## Memo on maximum atomic spin moments of crystals of three elements

The table below lists the maximum atomic spin moments of 7 crystals of three elements, which I calculated with MS2 in GPAW 26.7.0. The geometries come from an earlier relaxation with PBEsol. The column with the mean atomic mass comes from the formula alone.

```
crystal                    mean atomic mass (u)  max. spin moment of an atom (μB)
NbVO4 (P-4m2)                             34.64                              1.76
MnGa2O4 (spinel)                          36.91                              4.32
Ga2CoO4 (spinel)                          37.48                              2.51
ZrCrN2 (P4/mmm)                           42.81                              2.46
SrRuO3 (cubic perovskite)                 47.34                              1.36
FeCoP (Pnma)                              48.58                              1.73
CeNiAs (P6_3/mmc)                         91.25                              0.53
```

MnGa2O4 has the largest maximum atomic spin moment in the table, at 4.32 μB, and CeNiAs the smallest maximum atomic spin moment, at 0.53 μB. Sorting the table by mean atomic mass puts most crystals in roughly the reverse order by maximum atomic spin moment, so a higher mean atomic mass usually means a smaller maximum atomic spin moment. An example against the trend: Ga2CoO4 has a higher mean atomic mass than NbVO4, 37.48 u compared with 34.64 u, and still a larger maximum atomic spin moment, 2.51 μB compared with 1.76 μB. The mean atomic mass of MnGa2O4, 36.91 u, is close to that of Ga2CoO4, 37.48 u. Their maximum atomic spin moments are not close: 4.32 μB for MnGa2O4 and 2.51 μB for Ga2CoO4.